This table gives calculated values, not measured ones: the minimum direct gaps of 7 crystals of space group Pm, obtained with PBE0 in VASP. Before these calculations, we relax all crystal structures with PBE. The formula alone fixes the mean atomic mass, so this column is not a calculated result.

```
crystal     minimum direct gap (eV)  mean atomic mass (u)
In4Te2SeS                       2.4                103.19
MgZn2CdTe4                      2.5                 97.23
MgZn2CdSe4                      2.8                 72.92
MgZn2CdS4                       3.7                 49.46
TaNbO5                          4.4                 50.55
RbNaH2O2                        4.9                 23.75
LaY3O6                          6.2                 50.16
```

In general, the mean atomic mass falls as the minimum direct gap rises, although not in every case. TaNbO5 departs from this tendency: its minimum direct gap is larger than that of MgZn2CdS4 (4.4 eV against 3.7 eV), yet its mean atomic mass is higher (50.55 u against 49.46 u). In4Te2SeS marks the lower end of the minimum direct gap values with 2.4 eV, and LaY3O6 the upper end with 6.2 eV.